Using GPAW with PBEsol, the distance to the site's neighbours and gap between filled and empty levels were computed for 8 vanadium-doped crystals that contain silicon. The table below summarises the results.

| crystal | crystal structure | defect | mean distance to neighbours (Å) | gap between filled and empty levels (eV) |
|---|---|---|---|---|
| TiSi2O6 | C2 | V-doped, cell of 36 atoms | 1.780 | 0.076 |
| Si2GeN4 | P2_1/m | V-doped, cell of 28 atoms | 1.845 | 0.222 |
| SiGeO4 | Cmmm | V-doped, cell of 24 atoms | 1.907 | 0.549 |
| SiC | Amm2 | V-doped, +3% biaxial strain in the (001) plane, cell of 32 atoms | 2.046 | 0.206 |
| Si2Ge3Sn | Imm2 | V-doped, cell of 30 atoms | 2.456 | 0.119 |
| W2MoSi6 | C222 | V-doped, cell of 36 atoms | 2.576 | 0.000 |
| WMoSi4 | P2 | V-doped, cell of 36 atoms | 2.578 | 0.000 |
| WSi2 | P6_222 | V-doped, cell of 27 atoms | 2.581 | 0.000 |

For the 3 crystals in the table that contain germanium, the gap between filled and empty levels averaged 0.297 eV. The remaining crystals averaged 0.056 eV. The table showed a tendency for the gap between filled and empty levels to be smaller in crystals where the distance to the site's neighbours was larger. One exception was V-doped SiGeO4, whose distance to the site's neighbours of 1.907 Å was larger than the 1.780 Å of V-doped TiSi2O6, while its gap between filled and empty levels, 0.549 eV, was larger than that of V-doped TiSi2O6, 0.076 eV.